Here are 20 crystals of space group R3m. We calculated their mean nearest-neighbour distance and formation energy with PET-OMat-S+D3(BJ), using UPET.

```
crystal    mean nearest-neighbour distance (Å)  formation energy (eV/atom)
LiYNCl                                    2.37                       -1.79
LaNbN2Cl2                                 2.33                       -1.60
Y2Sc2InN5                                 2.32                       -1.56
AlN                                       1.89                       -1.54
MgZn4Se4S                                 2.43                       -0.80
Sc4CdAs4S                                 2.57                       -0.78
Al2SeS                                    2.38                       -0.77
Zn2HgS3                                   2.36                       -0.61
Al4TeSe2S                                 2.47                       -0.58
Al4GaP5                                   2.36                       -0.54
Al4AsP3                                   2.37                       -0.53
TaCu3Se3S                                 2.35                       -0.47
Cd2AsCl                                   2.62                       -0.39
Ga2AsP                                    2.38                       -0.34
Cd3HgTe3S                                 2.67                       -0.33
Cd2AsBr                                   2.65                       -0.33
Cd2AsI                                    2.68                       -0.27
Sb2TeSe2                                  2.91                       -0.24
Ga3In2As5                                 2.50                       -0.21
K4PbSeC                                   2.88                        0.03
```

Which crystal has the highest formation energy? That's K4PbSeC, at 0.03 eV/atom. The lowest belongs to LiYNCl, at -1.79 eV/atom. Now compare the mean nearest-neighbour distance with the formation energy. A larger mean nearest-neighbour distance mostly comes with a higher formation energy.

The trend isn't perfect. Compare MgZn4Se4S with TaCu3Se3S. Mean nearest-neighbour distance: 2.43 Å and 2.35 Å. Formation energy: -0.80 eV/atom and -0.47 eV/atom. So MgZn4Se4S has the larger mean nearest-neighbour distance, but its formation energy is lower. Same thing with Sc4CdAs4S and Al4AsP3. Look at mean nearest-neighbour distance first. Sc4CdAs4S is at 2.57 Å and Al4AsP3 is at 2.37 Å, so Sc4CdAs4S has the larger mean nearest-neighbour distance. Now formation energy. Sc4CdAs4S is at -0.78 eV/atom and Al4AsP3 is at -0.53 eV/atom. So the formation energy of Sc4CdAs4S is lower. Here's a pair worth a look. Mean nearest-neighbour distance: 2.37 Å for LiYNCl, 2.36 Å for Al4GaP5. Close. Formation energy: -1.79 eV/atom and -0.54 eV/atom. Not close. Take Cd2AsCl -0.39 eV/atom, Cd2AsBr -0.33 eV/atom, Cd2AsI -0.27 eV/atom. One element swaps for the next one down the group. The formation energy rises each time. Split the table. The 4 crystals that contain nitrogen have a mean formation energy of -1.62 eV/atom. The others have -0.45 eV/atom.